### Crystals that contain ruthenium and their shear modulus, Debye temperature and Poisson's ratio

This section treats 9 crystals that contain ruthenium. The table gives their shear modulus, Debye temperature and Poisson's ratio, each computed with PET-OMat-S in UPET.

| crystal | structure | shear modulus (GPa) | elastic Debye temperature (K) | Poisson's ratio |
|---|---|---|---|---|
| Ru4SiC3 | R3 | 39.02 | 322 | 0.372 |
| Al2Ru | Fddd | 91.73 | 532 | 0.264 |
| Cu3Ru | Pmmm | 53.89 | 340 | 0.353 |
| PdRu | P4/mmm | 115.33 | 423 | 0.279 |
| Al2NiRu | P4/mmm | 96.65 | 530 | 0.261 |
| Al3Ni2Ru | P4/mmm | 90.11 | 527 | 0.271 |
| Al5CoPt3Ru | Amm2 | 59.86 | 332 | 0.352 |
| FeRuSb4 | P2_12_12 | 68.31 | 339 | 0.224 |
| TiTaCoRu | P4mm | 74.47 | 355 | 0.335 |

The table shows a general tendency for the shear modulus to drop as the Poisson's ratio grows. One exception concerns PdRu and FeRuSb4: PdRu has the higher Poisson's ratio, 0.279 compared with 0.224, but its shear modulus, 115.33 GPa, is higher than the 68.31 GPa of FeRuSb4. For the Poisson's ratio, Ru4SiC3 marks the upper end of the table at 0.372, and FeRuSb4 marks the lower end at 0.224.